For 11 crystals of space group P4/mmm, the mean nearest-neighbour distance and Fermi velocity were calculated with PBE using GPAW 26.7.0, and the values are given below.

| crystal | mean nearest-neighbour distance (Å) | mean Fermi velocity (×10⁵ m/s) |
|---|---|---|
| MgIn | 3.18 | 12.552 |
| In3Ag | 3.11 | 9.773 |
| LuIn2Si | 3.02 | 7.374 |
| CdSnS2 | 2.83 | 7.196 |
| TaIr | 2.81 | 6.282 |
| NbRh | 2.80 | 5.910 |
| Ga2Co | 2.51 | 5.076 |
| Al2RhIr | 2.61 | 4.518 |
| MgRu | 2.73 | 3.493 |
| Ti2AlAg | 2.82 | 2.712 |
| Ti2ZnPd | 2.73 | 2.521 |

Where the Fermi velocity is higher, the mean nearest-neighbour distance is mostly larger too. An exception is found in Ga2Co and Ti2AlAg: the Fermi velocity of Ga2Co is higher (5.076 ×10⁵ m/s against 2.712 ×10⁵ m/s), yet its mean nearest-neighbour distance is smaller (2.51 Å against 2.82 Å). Of all entries, MgIn has the largest mean nearest-neighbour distance, at 3.18 Å, while Ga2Co has the smallest, at 2.51 Å.